Here are 10 point defects in crystals that contain sulfur. The substitution energy and maximum gap near the Fermi level in each row come from PBEsol calculations run in the unnamed plane-wave code.

```
crystal     crystal structure                             defect  substitution energy (eV)  max. gap near the Fermi level (eV)
CdS               zinc blende         Ca-doped, cell of 32 atoms                      −2.4                                1.17
BeAg2SnS4                 I-4         Ge-doped, cell of 32 atoms                       0.1                                0.95
Nb2W2MoS10                  –  Sb-doped, sheet, cell of 30 atoms                       2.4                                1.39
AlAgHg2S4               I-42m         In-doped, cell of 32 atoms                      −0.2                                0.46
Sr2GeS4                P2_1/m         Pb-doped, cell of 28 atoms                       3.5                                2.01
Cu2ZnSnS4               I-42m         Ti-doped, cell of 40 atoms                      −2.2                                0.38
Mg7ZnS8                  Cmmm         Bi-doped, cell of 48 atoms                       4.0                                1.82
ZnAg2SiS4                  Pc         Sb-doped, cell of 32 atoms                       2.4                                0.87
In2S3                    R-3c         Bi-doped, cell of 40 atoms                       0.8                                0.62
ZnS                  wurtzite         Mo-doped, cell of 36 atoms                       3.7                                1.84
```

The maximum gap near the Fermi level ranges from 0.38 eV for Ti-doped Cu2ZnSnS4 up to 2.01 eV for Pb-doped Sr2GeS4. Crystals with a higher substitution energy mostly have a larger maximum gap near the Fermi level too. Ca-doped CdS and Bi-doped In2S3 are one counterexample. The substitution energy of Bi-doped In2S3 (0.8 eV) is higher than that of Ca-doped CdS (−2.4 eV), but the maximum gap near the Fermi level of Bi-doped In2S3 (0.62 eV) is smaller than that of Ca-doped CdS (1.17 eV). Split the table: 3 crystals contain silver. Their mean maximum gap near the Fermi level is 0.76 eV, against 1.32 eV for the rest.